For 15 crystals that contain selenium, the shear modulus and minimum optical phonon frequency listed here come from calculations with MACE-MPA-0, carried out in MACE. One column stands apart: the mean atomic mass is read off the formula, not obtained from the calculations.

| crystal | structure | mean atomic mass (u) | shear modulus (GPa) | min. optical phonon at Γ (cm⁻¹) |
|---|---|---|---|---|
| Li2GeSe3 | Cm | 53.90 | 8.60 | 35.3 |
| ScInSe3 | P6_3/mmc | 79.34 | 12.12 | 31.5 |
| Hg2SeS | Cm | 128.05 | 13.03 | 19.5 |
| CdSe | wurtzite | 95.69 | 13.09 | 34.8 |
| Cd6TeSe5 | Cm | 99.74 | 13.22 | 28.6 |
| CuAgGeSe3 | Cm | 80.16 | 15.26 | 40.2 |
| RbOs2Se6 | Fd-3m | 104.42 | 15.55 | −62.3 |
| Mg2Cd2SeS3 | P3m1 | 56.07 | 15.84 | 35.3 |
| GeSnSe4 | Imma | 84.54 | 16.11 | 47.2 |
| Mg4TeSe3 | P-43m | 57.72 | 17.37 | 68.6 |
| Cd2Pb3SeS4 | R3m | 105.36 | 17.52 | 27.1 |
| MgZn5Se6 | Cm | 68.75 | 23.05 | 51.8 |
| Mg3Te2Se | P-3m1 | 67.85 | 27.51 | 54.9 |
| ScRhSe | half-Heusler | 75.61 | 32.54 | 124.5 |
| Sc2AsSe | R-3m | 60.95 | 51.02 | 136.1 |

As a rule, crystals with a higher mean atomic mass here have a lower minimum optical phonon frequency, though the pattern is not without exceptions. The comparison between ScRhSe and Li2GeSe3 breaks the pattern. The mean atomic mass is 75.61 u for ScRhSe and 53.90 u for Li2GeSe3, but the minimum optical phonon frequency of ScRhSe, 124.5 cm⁻¹, is higher than the 35.3 cm⁻¹ found for Li2GeSe3. Averaged over the 3 crystals that contain scandium, the minimum optical phonon frequency comes to 97.4 cm⁻¹. The remaining crystals average 31.8 cm⁻¹. The table lists phonon frequencies, and where one of them is negative, it represents an imaginary frequency. That is a sign that this form of the structure is not stable.